The table lists density of states near the Fermi level, Fermi velocity and formation energy for 14 crystals that contain iodine, calculated with PBEsol in Quantum ESPRESSO.

| crystal | DOS within 0.2 eV of the Fermi level (states/eV per atom) | mean Fermi velocity (×10⁵ m/s) | formation energy (eV/atom) |
|---|---|---|---|
| KTiPI (R3m) | 0.557 | 1.11 | -0.81 |
| Cd2AsI (P-6m2) | 0.254 | 5.17 | -0.17 |
| Fe2AsI (P-6m2) | 1.071 | 2.37 | 0.17 |
| Co2IN (P3m1) | 1.025 | 2.22 | 0.30 |
| AuAsPI (Pmm2) | 0.461 | 7.48 | 0.27 |
| Ni2PI (R-3m) | 0.669 | 3.90 | -0.19 |
| MgCuPI (Pmm2) | 0.488 | 3.30 | -0.28 |
| Pb2IN (R-3m) | 0.151 | 4.78 | 0.06 |
| Pt2IN (P-4m2) | 0.443 | 2.59 | 0.58 |
| Ni2PI (P3m1) | 0.976 | 2.56 | -0.06 |
| Cu2IN (C2) | 0.687 | 3.38 | 0.28 |
| NiAgPI (R3m) | 0.540 | 3.37 | 0.06 |
| Co2PI (R-3m) | 0.721 | 2.60 | -0.18 |
| Zn2PI (R-3m) | 0.247 | 5.69 | -0.19 |

Density of states near the Fermi level and Fermi velocity tend to move in opposite directions: where density of states near the Fermi level is higher, Fermi velocity is mostly lower. Compare Ni2PI (R-3m) and Pt2IN: density of states near the Fermi level 0.669 states/eV per atom against 0.443 states/eV per atom, Fermi velocity 3.90 ×10⁵ m/s against 2.59 ×10⁵ m/s. Here the higher density of states near the Fermi level comes with a Fermi velocity that is higher. A further exception is AuAsPI. Its density of states near the Fermi level of 0.461 states/eV per atom is higher than that of Pb2IN (0.151 states/eV per atom), but its Fermi velocity of 7.48 ×10⁵ m/s is higher than the 4.78 ×10⁵ m/s of Pb2IN. Fermi velocity ranges from 1.11 ×10⁵ m/s for KTiPI to 7.48 ×10⁵ m/s for AuAsPI. Of the crystals listed, 3 contain arsenic. Their mean Fermi velocity is 5.01 ×10⁵ m/s, against 3.23 ×10⁵ m/s for the others.